# Computed minimum optical phonon frequency and elastic constant C11 across a set of crystals that contain tungsten

This table reports the minimum optical phonon frequency and elastic constant C11 of 16 crystals that contain tungsten, calculated with PET-OMat-S using UPET.

```
crystal    structure  min. optical phonon at Γ (cm⁻¹)  C11 (GPa)
Al10CoW          R-3                               99        187
Ti2NiW        P4/mmm                              141        232
Ta3Co7W3         R3m                               66        393
MnWF6            R-3                               63         28
TiTa2Co8W       P3m1                              -36        374
TaWMo2N2        P4mm                              103        483
TiAl10W         P312                              135        187
Al10WMo         P312                              132        258
HfW5N6         P-6m2                               60        520
Ti3W5            R32                               99        296
HfWN2            P-6                              137        455
WB2           P6/mmm                              225        521
VW2N3          P-6m2                               87        595
HfTa4W2C7        R3m                               61        537
TaRu2W       Heusler                               28        148
TiCo6W         P-6m2                              116        388
```

With 225 cm⁻¹, WB2 shows the highest minimum optical phonon frequency in the table, while the lowest minimum optical phonon frequency, -36 cm⁻¹, belongs to TiTa2Co8W. Here the elastic constant C11 and the minimum optical phonon frequency appear to be largely unrelated. The 5 crystals that contain tantalum have a mean minimum optical phonon frequency of 44 cm⁻¹, compared with 118 cm⁻¹ for the rest. Despite nearly equal elastic constant C11 (520 GPa for HfW5N6, 521 GPa for WB2), these two crystals differ clearly in minimum optical phonon frequency (60 cm⁻¹ and 225 cm⁻¹).

By convention, the phonon frequencies below report imaginary modes as negative numbers, and these mark the structure as unstable in this form.